## Crystals that contain aluminium: Fermi velocities

The following table holds calculated values. It gives the Fermi velocities for 6 crystals that contain aluminium. The calculations used PW91 in Quantum ESPRESSO. Before these calculations, the structures were relaxed with another method. That method was PBE. The mean atomic mass is not a result of the calculations. It follows from the formula of each crystal.

| crystal | mean Fermi velocity (×10⁵ m/s) | mean atomic mass (u) |
|---|---|---|
| Al3Ag (C2/m) | 11.2 | 47.20 |
| Al2W (antifluorite) | 3.8 | 79.27 |
| TaAl2 (fluorite) | 3.6 | 78.30 |
| Al2Ni (Immm) | 7.8 | 37.55 |
| TiAl2 (fluorite) | 4.1 | 33.94 |
| AlAgRhRu (F-43m) | 2.8 | 84.71 |

In most cases, the crystal with the higher mean atomic mass has the lower Fermi velocity. Compare Al3Ag with TiAl2. The mean atomic mass is higher for Al3Ag (47.20 u against 33.94 u). The Fermi velocity is higher for Al3Ag (11.2 ×10⁵ m/s against 4.1 ×10⁵ m/s). This runs against the tendency. The Fermi velocity ranges from 2.8 ×10⁵ m/s for AlAgRhRu to 11.2 ×10⁵ m/s for Al3Ag.